### Lattice parameter a, Fermi velocity and density of states near the Fermi level in crystals of the CsCl type

The table lists the lattice parameter a, Fermi velocity and density of states near the Fermi level of 10 crystals of the CsCl type. All values were calculated with PBEsol in GPAW.

| crystal | a (Å) | mean Fermi velocity (×10⁵ m/s) | DOS within 0.2 eV of the Fermi level (states/eV per atom) |
|---|---|---|---|
| ZnCo | 2.835 | 2.106 | 1.451 |
| ZnFe | 2.879 | 2.866 | 1.058 |
| CoOs | 2.902 | 3.048 | 1.635 |
| AuPt | 3.186 | 4.502 | 0.722 |
| TaW | 3.210 | 7.142 | 0.686 |
| CoPb | 3.240 | 3.797 | 0.753 |
| AlGa | 3.262 | 16.163 | 0.402 |
| ZrIr | 3.264 | 6.075 | 0.893 |
| CdAg | 3.302 | 14.600 | 0.249 |
| YIn | 3.699 | 4.135 | 0.491 |

The lattice parameter a is largest for YIn, at 3.699 Å. It is smallest for ZnCo, at 2.835 Å. There is an inverse trend between the lattice parameter a and the density of states near the Fermi level. Crystals with a larger lattice parameter a mostly show a lower density of states near the Fermi level. ZrIr and TaW go against this trend. ZrIr has the larger lattice parameter a of the two, 3.264 Å against 3.210 Å. Yet its density of states near the Fermi level is higher: 0.893 states/eV per atom against 0.686 states/eV per atom.